Table contents: elastic constant C13 and elastic constant C11 of 9 crystals of four elements, from GFN1-xTB calculations performed with tblite 0.8.0. Unlike the other columns, the mean atomic mass follows from the chemical formula rather than from calculation. These calculations do not establish whether all of these crystals can be synthesised. Some are known only as computed structures.

```
crystal     structure  C13 (GPa)  C11 (GPa)  mean atomic mass (u)
Ga6BiPO14         R3m       52.0      156.8                 40.10
Ga4SbAsP2       I-42m       47.6       92.6                 67.19
Si5Ge3SnC3       P3m1       67.8      161.1                 42.75
Al2Ga6As7P       P3m1       24.5      101.5                 64.23
TiSi8SnC10        R3m       88.3      382.9                 25.57
TaSi3Ge2C2       P3m1      100.8      123.9                 54.31
AlGa7As6N2         R3       34.4      113.0                 62.04
Al5SbAs2P2      I-4m2       55.8      118.7                 46.85
Al4SbAsP2       P-42m       46.8       87.9                 45.82
```

The elastic constant C11 ranges from 87.9 GPa for Al4SbAsP2 to 382.9 GPa for TiSi8SnC10. The data show a general trend of elastic constant C11 rising with elastic constant C13. For Ga4SbAsP2 and AlGa7As6N2 the trend does not hold: Ga4SbAsP2 has the higher elastic constant C13 (47.6 GPa, 34.4 GPa for AlGa7As6N2), and its elastic constant C11 of 92.6 GPa is lower than the 113.0 GPa of AlGa7As6N2.